The table below lists 8 mercury-doped crystals with their substitution energy, distance to the site's neighbours and maximum gap near the Fermi level, all calculated with r2SCAN+rVV10 in the unnamed plane-wave code.

```json
[
  {"crystal": "Bi3SbTe5Se", "crystal structure": "Cm", "defect": "Hg-doped, cell of 40 atoms", "substitution energy (eV)": 0.525, "mean distance to neighbours (Å)": 3.33, "max. gap near the Fermi level (eV)": 0.645},
  {"crystal": "GeSb4Te6S", "crystal structure": "P-3m1", "defect": "Hg-doped, cell of 48 atoms", "substitution energy (eV)": 0.377, "mean distance to neighbours (Å)": 3.08, "max. gap near the Fermi level (eV)": 0.412},
  {"crystal": "InS", "crystal structure": "Pnnm", "defect": "Hg-doped, cell of 32 atoms", "substitution energy (eV)": 1.828, "mean distance to neighbours (Å)": 2.70, "max. gap near the Fermi level (eV)": 0.963},
  {"crystal": "AlAgS2", "crystal structure": "P3m1", "defect": "Hg-doped, cell of 36 atoms", "substitution energy (eV)": 4.082, "mean distance to neighbours (Å)": 2.65, "max. gap near the Fermi level (eV)": 1.761},
  {"crystal": "Ga3InAs4", "crystal structure": "Amm2", "defect": "Hg-doped, cell of 32 atoms", "substitution energy (eV)": 1.500, "mean distance to neighbours (Å)": 2.57, "max. gap near the Fermi level (eV)": 0.230},
  {"crystal": "AlGa2In3N6", "crystal structure": "Cm", "defect": "Hg-doped, cell of 36 atoms", "substitution energy (eV)": 4.657, "mean distance to neighbours (Å)": 2.25, "max. gap near the Fermi level (eV)": 0.424},
  {"crystal": "ZnAg2SiO4", "crystal structure": "Pc", "defect": "Hg-doped, cell of 32 atoms", "substitution energy (eV)": 3.102, "mean distance to neighbours (Å)": 2.23, "max. gap near the Fermi level (eV)": 0.705},
  {"crystal": "CaAl2O4", "crystal structure": "P2_1/m", "defect": "Hg-doped, cell of 56 atoms", "substitution energy (eV)": 11.174, "mean distance to neighbours (Å)": 2.14, "max. gap near the Fermi level (eV)": 3.518}
]
```

- Of all entries, Hg-doped Bi3SbTe5Se has the largest distance to the site's neighbours (3.33 Å), while the distance to the site's neighbours of Hg-doped CaAl2O4 is smallest (2.14 Å).
- The distance to the site's neighbours and the substitution energy tend to move in opposite directions in this table.
- Hg-doped Bi3SbTe5Se has a larger distance to the site's neighbours than Hg-doped GeSb4Te6S (3.33 Å vs. 3.08 Å), yet the substitution energy of Hg-doped Bi3SbTe5Se is higher: 0.525 eV vs. 0.377 eV.
- Split the table into the 3 crystals that contain aluminium and the others: the mean distance to the site's neighbours is 2.35 Å for the first group and 2.78 Å for the second.

These are neutral defects, and the energies assume exchange of atoms with the pure elements.